### A table of density and mean nearest-neighbour distance for crystals of space group Cmcm

I calculated the density and mean nearest-neighbour distance of 11 crystals of space group Cmcm with PET-OMat-S, using UPET 0.3.1, and the values are collected below. I list the mean atomic mass for reference. It comes from the formula, not from the calculations.

| crystal | density (g/cm³) | mean atomic mass (u) | mean nearest-neighbour distance (Å) |
|---|---|---|---|
| Pb3Te2S | 7.673 | 151 | 3.06 |
| CaGe | 3.722 | 56 | 2.86 |
| Ti3Sn | 6.036 | 66 | 2.84 |
| LaSi | 5.375 | 83 | 2.83 |
| Rh3Te2 | 10.243 | 113 | 2.66 |
| BiPSe4 | 4.735 | 93 | 2.31 |
| Y3ReB7 | 6.723 | 48 | 2.08 |
| ZrPbH3 | 7.671 | 60 | 1.99 |
| TaNbO5 | 4.313 | 51 | 1.93 |
| Al2SiO5 | 3.543 | 20 | 1.79 |
| MgSO4 | 2.890 | 20 | 1.57 |

Pb3Te2S has the largest mean nearest-neighbour distance in the table (3.06 Å), and MgSO4 has the smallest mean nearest-neighbour distance (1.57 Å). In general, where the mean nearest-neighbour distance is larger, the mean atomic mass tends to be higher too. Compared with BiPSe4, CaGe has a larger mean nearest-neighbour distance (2.86 Å against 2.31 Å) and still a mean atomic mass that is lower (56 u against 93 u).